The table lists density and volume per atom for 16 crystals of space group I4_1/amd, calculated with PET-OMat-S in UPET 0.3.1. The mean atomic mass is taken from the formula rather than computed.

```
crystal,density (g/cm³),mean atomic mass (u),volume per atom (Å³)
Sn,6.92,118.7,28.47
ScSn2,6.56,94.1,23.83
AgSbS2,5.67,73.4,21.51
CaTi2S4,3.15,37.7,19.86
NbW,13.45,138.4,17.09
TaMo,13.60,138.4,16.90
W2P,13.84,132.9,15.95
Mo2P,7.86,74.3,15.69
LaVO4,4.50,42.3,15.61
TmVO4,5.90,47.3,13.31
Cr2P,5.94,45.0,12.58
Cu2GeO4,5.47,37.7,11.44
MnFeO2,5.33,35.7,11.11
MnO2,4.43,29.0,10.87
TiNbN2,6.77,42.2,10.36
LiNiO2,4.73,24.4,8.57
```

- Values of volume per atom run from 8.57 Å³ (LiNiO2) up to 28.47 Å³ (Sn).
- Broadly, a crystal with a larger volume per atom also has a higher mean atomic mass.
- Compared with TmVO4, CaTi2S4 has a larger volume per atom (19.86 Å³, 13.31 Å³) and still a lower mean atomic mass (37.7 u, 47.3 u).